Below are the minimum optical phonon frequency and mean nearest-neighbour distance of 16 crystals of four elements, all calculated with PET-OMat-S+D3(BJ) using UPET.

| crystal | structure | min. optical phonon at Γ (cm⁻¹) | mean nearest-neighbour distance (Å) |
|---|---|---|---|
| Ba2ZrTiO6 | Fm-3m | 114.31 | 2.19 |
| RbKLa2S4 | C2/m | 71.27 | 2.98 |
| TaNb2PO10 | P-4 | 56.80 | 1.73 |
| ZnAgPS4 | I-4 | 53.47 | 2.16 |
| Al2GaSbAs2 | P3m1 | 46.64 | 2.49 |
| ZnInCuSe3 | Cm | 46.63 | 2.44 |
| ScSb3Te4Se2 | Pm | 44.69 | 2.87 |
| Al2GaIn3P6 | P3m1 | 37.54 | 2.42 |
| Be3HgSeS3 | P3m1 | 36.71 | 2.15 |
| Ga3In3Te4Se2 | Cm | 34.01 | 2.63 |
| Sb2S2IBr | Pmn2_1 | 30.03 | 2.68 |
| GaInSeS | P-6m2 | 19.40 | 2.51 |
| Mo4Te4Se3S | P3m1 | 17.65 | 2.59 |
| W2Mo2Te3Se5 | P3m1 | 14.79 | 2.58 |
| CsRbPb2Cl6 | P4/mmm | −29.85 | 3.05 |
| BaNb2Bi2O11 | R-3m | −121.84 | 2.04 |

Knowing the mean nearest-neighbour distance of a crystal in this set says little about its minimum optical phonon frequency. Of the crystals in the table, Ba2ZrTiO6 has the highest minimum optical phonon frequency, at 114.31 cm⁻¹, and BaNb2Bi2O11 has the lowest minimum optical phonon frequency, at −121.84 cm⁻¹. The phonon frequencies follow the usual convention: an imaginary frequency is written as a negative value, and any such value shows that this form of the structure is not stable.